Calculations with MS2 in VASP 6.6.1 were carried out for 7 crystals that contain oxygen, and the resulting mean nearest-neighbour distance, net spin moment per atom and density are tabulated below. The mean atomic mass is not a result of the calculations but follows directly from the chemical formula.

| crystal | structure | mean nearest-neighbour distance (Å) | net moment per atom (μB) | mean atomic mass (u) | density (g/cm³) |
|---|---|---|---|---|---|
| Ba2MnMoO6 | Fm-3m | 2.145 | 0.50 | 52 | 6.4 |
| Ba2MnWO6 | Fm-3m | 2.150 | 0.50 | 61 | 7.4 |
| CrReO4 | P-43m | 1.818 | 0.82 | 50 | 6.1 |
| Ba2MnTeO6 | Fm-3m | 2.162 | 0.50 | 55 | 6.7 |
| TaRuPb2O6 | P4/mmm | 2.123 | 0.10 | 79 | 10.2 |
| BaFeO3 | cubic perovskite | 2.118 | 0.71 | 48 | 6.7 |
| BaSr2Ru3O9 | Cmmm | 2.132 | 0.40 | 51 | 6.8 |

A tendency can be seen in the table: where the density is higher, the net spin moment per atom is usually smaller. The trend does not hold for BaFeO3 and Ba2MnMoO6: although BaFeO3 has the higher density of the two (6.7 g/cm³ against 6.4 g/cm³), its net spin moment per atom of 0.71 μB is larger than the 0.50 μB of Ba2MnMoO6.

At one end of the range lies CrReO4, whose net spin moment per atom of 0.82 μB is the largest in the table. At the other end lies TaRuPb2O6, with 0.10 μB. If BaFeO3 is compared with BaSr2Ru3O9, the values of density, 6.7 g/cm³ and 6.8 g/cm³, are seen to be close, while those of net spin moment per atom, 0.71 μB and 0.40 μB, are not.